**Volume per atom, refractive index at 193 nm and density computed for crystals of four elements**

VASP 6.6.1 was used to calculate the volume per atom, refractive index at 193 nm and density of 10 crystals of four elements with rev-vdW-DF2, and the results were entered in the table.

```
crystal           volume per atom (Å³)  refractive index at 193 nm  density (g/cm³)
SiSbTe2S (P1)                     29.5                        1.34              4.9
TiSn3Se7S (Pm)                    24.7                        1.10              5.5
Si2Sb2TeS5 (P1)                   24.9                        1.73              3.9
Si2Sb2Te3S3 (P1)                  28.1                        1.48              4.6
Mg2ZnGe3O6 (Pm)                   13.4                        1.84              4.4
Sc3SbTe4Se2 (Pm)                  28.2                        1.57              5.4
Bi3SbTe4Se2 (Pm)                  32.4                        1.52              7.3
Ga3SbTe4Se2 (Pm)                  28.2                        1.29              5.9
SbAs3Te4Se2 (Pm)                  27.7                        1.22              6.1
Mg2ZnSn3O6 (Pm)                   16.1                        1.59              4.9
```

- Crystals with a higher density tended to have a lower refractive index at 193 nm.
- Compared with TiSn3Se7S, Bi3SbTe4Se2 had a higher density, 7.3 g/cm³ against 5.5 g/cm³, but a higher refractive index at 193 nm, 1.52 against 1.10, contrary to the tendency.
- The refractive index at 193 nm ranged from 1.10 for TiSn3Se7S to 1.84 for Mg2ZnGe3O6.
- Taken separately, the 5 crystals that contain selenium averaged 1.34 in refractive index at 193 nm, while the others averaged 1.60.